## The band gaps of crystals of space group P2_1/c that contain oxygen

None of the numbers below were measured. The band gaps of these 7 crystals of space group P2_1/c that contain oxygen were calculated with LAK in VASP 6.6.1. The atomic positions and cell shapes come from an earlier relaxation with r2SCAN. Unlike the other properties, the mean atomic mass needs no calculation beyond simple arithmetic, since it comes straight from the formula.

```
crystal    band gap (eV)  mean atomic mass (u)
Ba2TaBiO6            0.0                 76.06
HfO2                 4.8                 70.16
HfSnO4               3.6                 60.20
TaFeO4               1.0                 50.13
ZrO2                 4.3                 41.07
NbGaO4               2.4                 37.77
TiO2                 2.8                 26.62
```

No crystal in the table exceeds the band gap of HfO2, at 4.8 eV, and none falls below that of Ba2TaBiO6, at 0.0 eV. In this table, band gap and mean atomic mass show no clear connection. The series TiO2 2.8 eV, ZrO2 4.3 eV, HfO2 4.8 eV changes just one element, moving down a group, and the band gap increases at every step.